The table lists volume per atom and density for 12 crystals that contain tantalum, all computed with PBE in the unnamed plane-wave code.

| crystal | structure | volume per atom (Å³) | density (g/cm³) |
|---|---|---|---|
| Ta4Al | Fmmm | 17.8 | 14.0 |
| Ta3S5 | P6/mmm | 19.4 | 7.5 |
| Ta5N | P-3m1 | 16.3 | 15.6 |
| Ta2H3 | P-3m1 | 8.7 | 13.9 |
| LaTaO | P4/mmm | 28.4 | 6.5 |
| TaN | I4_1md | 10.9 | 14.8 |
| Ta3Cu | I4/mmm | 17.0 | 14.8 |
| Ta2C | R-3m | 14.1 | 14.7 |
| Ta5F2 | P-3m1 | 17.2 | 13.0 |
| Zr2Ta | antifluorite | 24.0 | 8.4 |
| TaN | P6_3mc | 13.2 | 12.3 |
| Ta4Sb | I4/mmm | 23.8 | 11.8 |

At 28.4 Å³, the volume per atom of LaTaO is the largest here. The volume per atom of Ta2H3, 8.7 Å³, is the smallest. A larger volume per atom usually goes with a lower density. Compare Ta5N and Ta2H3: the volume per atom of Ta5N is larger (16.3 Å³ against 8.7 Å³), while its density is higher (15.6 g/cm³ against 13.9 g/cm³). Ta5N takes up more volume per atom than Ta2H3 but is still denser. Its atoms are heavier on average, 153.13 u against 72.98 u, and with density being mean atomic mass over volume per atom, that settles it.